**Densities of states near the Fermi level of crystals that contain carbon**

For 12 crystals that contain carbon, the table gives the densities of states near the Fermi level. The calculations used SCAN as implemented in GPAW. We took the structures from earlier relaxations with r2SCAN. Mean atomic masses are taken from the formulas, not from the calculations.

```
crystal    structure  mean atomic mass (u)  DOS within 0.2 eV of the Fermi level (states/eV per atom)
Ge2Pb5C3        P3m1                 121.7                                                      0.208
V2GeC       P6_3/mmc                  46.6                                                      0.598
Na4SrCS        P-6m2                  32.0                                                      0.194
InC        rock salt                  63.4                                                      0.503
TiMoSiC          R3m                  46.0                                                      0.747
Ge3C            P3m1                  57.5                                                      0.149
Ta2C       CdI2 type                 124.6                                                      0.225
SrAg4CS        P-6m2                  80.5                                                      0.229
MgAl2GeC        P3m1                  32.6                                                      0.136
Si2Ge2PbC       Imm2                  70.1                                                      0.020
Ge4SnC          P3m1                  70.2                                                      0.144
Si3Ge3PbC        R3m                  65.2                                                      0.149
```

The highest density of states near the Fermi level in the table is that of TiMoSiC, 0.747 states/eV per atom. The lowest is that of Si2Ge2PbC, 0.020 states/eV per atom. The density of states near the Fermi level shows no clear trend with the mean atomic mass. The mean density of states near the Fermi level is 0.126 states/eV per atom over the 3 crystals that contain lead and 0.325 states/eV per atom over the remaining ones.